The entries of the following table give the refractive index and minimum direct gap of 8 crystals that contain silver, as computed with PBE in the unnamed plane-wave code.

| crystal | structure | long-wavelength refractive index | minimum direct gap (eV) |
|---|---|---|---|
| Ag2PtF6 | P-3m1 | 1.91 | 2.135 |
| Ag4Br3Cl | Pm-3m | 2.38 | 2.588 |
| AgHF2 | R-3m | 1.53 | 1.700 |
| AgBiO2 | R-3m | 2.54 | 2.044 |
| LiAgF2 | I-42d | 1.67 | 1.370 |
| AgCl | rock salt | 2.23 | 2.900 |
| AgBiO2 | P6_3/mmc | 2.55 | 1.664 |
| LiAgF2 | Pmn2_1 | 1.74 | 1.667 |

Of the crystals listed, AgCl has the largest minimum direct gap (2.900 eV), while the smallest minimum direct gap belongs to LiAgF2 (I-42d) (1.370 eV). No clear relation between the refractive index and the minimum direct gap is apparent in this table.